Below are density and mean nearest-neighbour distance of 9 crystals of space group P4_12_12. None of the values is measured. They were computed in Quantum ESPRESSO with PBE. The mean atomic mass column needs no calculation. The formula alone fixes it.

```
crystal  density (g/cm³)  mean nearest-neighbour distance (Å)  mean atomic mass (u)
BaPt2S3             7.08                                2.472                 103.9
SnF2                4.43                                2.139                  52.2
LiGaO2              3.89                                1.882                  27.2
SeO2                3.80                                1.679                  37.0
GeO2                3.67                                1.766                  34.9
CO2                 3.12                                1.378                  14.7
LiAlO2              2.55                                1.819                  16.5
SiO2                2.18                                1.626                  20.0
SO2                 1.42                                1.454                  21.4
```

At the top of the mean nearest-neighbour distance range is BaPt2S3, with 2.472 Å. At the bottom is CO2, with 1.378 Å. Sorting by density roughly sorts by mean nearest-neighbour distance too. The crystals with a higher density mostly show a larger mean nearest-neighbour distance. SeO2 goes against this trend. Its density is higher than that of LiAlO2, 3.80 g/cm³ against 2.55 g/cm³. Yet its mean nearest-neighbour distance is smaller, 1.679 Å against 1.819 Å. One element steps down its group in the series CO2 1.378 Å, SiO2 1.626 Å, GeO2 1.766 Å. Each step raises the mean nearest-neighbour distance. PBE typically overestimates volumes a little. This makes densities slightly low.